Each row holds one of 11 crystals of space group C2/m, with its effective hole mass, density, minimum direct gap and mean nearest-neighbour distance as calculated by r2SCAN in VASP 6.6.1.

```
crystal      hole mass (mₑ)  density (g/cm³)  minimum direct gap (eV)  mean nearest-neighbour distance (Å)
Mg3Zn2Cd3S8           0.557             4.53                      1.5                                 2.60
YSc2N3                0.361             4.86                      0.9                                 2.28
TaSeN                 0.852             7.43                      1.0                                 2.12
HfCdO3                1.569             8.29                      3.4                                 2.06
ScInO3                2.727             5.42                      3.6                                 2.06
Y2Hf2O7               1.699             6.07                      5.1                                 2.01
Zr2HfSiO8             2.366             6.29                      3.1                                 1.91
Cu7AgO4               0.651             6.34                      0.7                                 1.86
In2Ge2O7              1.366             5.64                      2.7                                 1.82
ZrSi3O8               1.583             4.70                      3.6                                 1.80
Na2CO3                2.981             2.63                      5.0                                 1.66
```

The effective hole mass and the minimum direct gap tend to rise together: a larger effective hole mass usually comes with a larger minimum direct gap. The tendency does not hold for ScInO3 and Y2Hf2O7. Although ScInO3 has a larger effective hole mass (2.727 mₑ, against 1.699 mₑ for Y2Hf2O7), its minimum direct gap of 3.6 eV is smaller than the 5.1 eV of Y2Hf2O7.

At 5.1 eV, the minimum direct gap of Y2Hf2O7 is the largest in the table. Cu7AgO4 sits at the other end with 0.7 eV. Averaged over the 8 crystals that contain oxygen, the minimum direct gap comes to 3.4 eV. The other crystals give a mean of 1.1 eV.